With CP2K 2026.2, the density and density of states near the Fermi level were computed at the LDA level for 10 crystals of three elements, which are collected in the following table. The column for the mean atomic mass is derived from the chemical formula of each crystal.

```
crystal   structure  density (g/cm³)  mean atomic mass (u)  DOS within 0.2 eV of the Fermi level (states/eV per atom)
Hg2PBr          R3m             7.55                128.01                                                      0.131
GaAgTe2     P-42_1m             7.19                108.20                                                      0.453
CuAgSn         P3m1             9.26                 96.71                                                      0.323
Co2SbP        P-6m2             8.15                 67.65                                                      0.690
GeSeS          P3m1             5.07                 61.22                                                      0.209
CsMn2P2      I4/mmm             5.10                 60.95                                                      0.629
AlBAs2         C2/m             4.43                 46.91                                                      0.108
TiMo2Si6       C222             5.72                 45.36                                                      0.370
Si4Ge3C        Amm2             4.04                 42.78                                                      0.100
Ti3AlC        Pm-3m             4.39                 36.52                                                      0.567
```

At the upper end of the range of density lies CuAgSn with 9.26 g/cm³. At the lower end lies Si4Ge3C with 4.04 g/cm³. In general, a higher density goes with a higher mean atomic mass in this table, although the relation does not hold for every pair. An exception to this tendency is CuAgSn: its density is higher than that of Hg2PBr (9.26 g/cm³ against 7.55 g/cm³), yet its mean atomic mass is lower (96.71 u against 128.01 u). The lower density of Hg2PBr compared with CuAgSn is explained by its volume per atom, 28.145 Å³ against 17.334 Å³, which outweighs its heavier atoms.